Each of the 17 crystals of space group P-6m2 in this table has its minimum optical phonon frequency and elastic constant C44 from a PET-OMat-S calculation run in UPET 0.3.1.

```
crystal,min. optical phonon at Γ (cm⁻¹),C44 (GPa)
Al3Ru3W2,69,39
InCo3NiCu3,67,44
TaNb2P3,137,181
Cr3Fe3Pb2,74,56
Co3Cu5Ru2,39,63
NdFeAgSi3,50,44
RhRu9,51,141
CoAg2Sn2,76,37
Sr3Te2Se,48,20
ScVAlC,83,73
TiTa2CN2,107,133
Al9CdFeMo,-70,16
MgHfCu2O4,30,26
Co7Sn4,-45,29
TiIn2CoN4,48,28
Co2NiIr,100,85
AgAu2Bi,66,19
```

Where the minimum optical phonon frequency is higher, the elastic constant C44 is usually higher too. One pair that goes against it is CoAg2Sn2 and Co3Cu5Ru2. Although CoAg2Sn2 has the higher minimum optical phonon frequency, 76 cm⁻¹ compared with 39 cm⁻¹, its elastic constant C44 of 37 GPa is lower than the 63 GPa of Co3Cu5Ru2.

Splitting the table helps: the 3 entries that contain iron average 18 cm⁻¹ in minimum optical phonon frequency, the remaining ones 63 cm⁻¹. Of all the crystals listed, TaNb2P3 has the highest minimum optical phonon frequency (137 cm⁻¹) and Al9CdFeMo the lowest minimum optical phonon frequency (-70 cm⁻¹). Imaginary phonon frequencies appear in the table as negative numbers. Any such entry means the structure, as shown, is not stable.